### Crystals that contain bismuth: mean nearest-neighbour distance and minimum direct gap

We report calculated mean nearest-neighbour distance and minimum direct gap for 12 crystals that contain bismuth. Calculations used PBEsol in GPAW. The mean atomic mass column is obtained from composition alone, not from the calculations.

```
crystal            mean nearest-neighbour distance (Å)  minimum direct gap (eV)  mean atomic mass (u)
Cs4NiPdBi4 (C2/m)                                3.007                    0.296                 153.3
KMnBi (P4/nmm)                                   3.029                    0.564                 101.0
VBiSe4 (P2_1/m)                                  2.354                    0.786                  96.0
RbK2BiBr6 (Fm-3m)                                3.142                    3.327                  85.2
TaBiO4 (I4_1/amd)                                1.938                    3.244                  75.7
Cs2InBiF6 (Fm-3m)                                2.520                    1.829                  70.4
AlBiO3 (R3c)                                     1.974                    2.889                  56.8
AlBiO3 (R-3)                                     1.943                    3.359                  56.8
AlBiO3 (P6_3/mmc)                                1.971                    1.479                  56.8
KZr2BiO6 (P4/mmm)                                2.211                    2.608                  52.7
K2BiSbF12 (Cmmm)                                 2.035                    3.343                  39.8
Na2BiPO6 (R-3)                                   1.877                    0.694                  38.2
```

The data show a general trend of mean atomic mass rising with mean nearest-neighbour distance. KZr2BiO6 deviates from this trend: its mean nearest-neighbour distance (2.211 Å) exceeds that of TaBiO4 (1.938 Å), yet its mean atomic mass (52.7 u) is lower than that of TaBiO4 (75.7 u). Another exception concerns K2BiSbF12 and AlBiO3 (R-3). Although K2BiSbF12 has the larger mean nearest-neighbour distance of the two (2.035 Å against 1.943 Å), the mean atomic mass of K2BiSbF12 is lower (39.8 u against 56.8 u).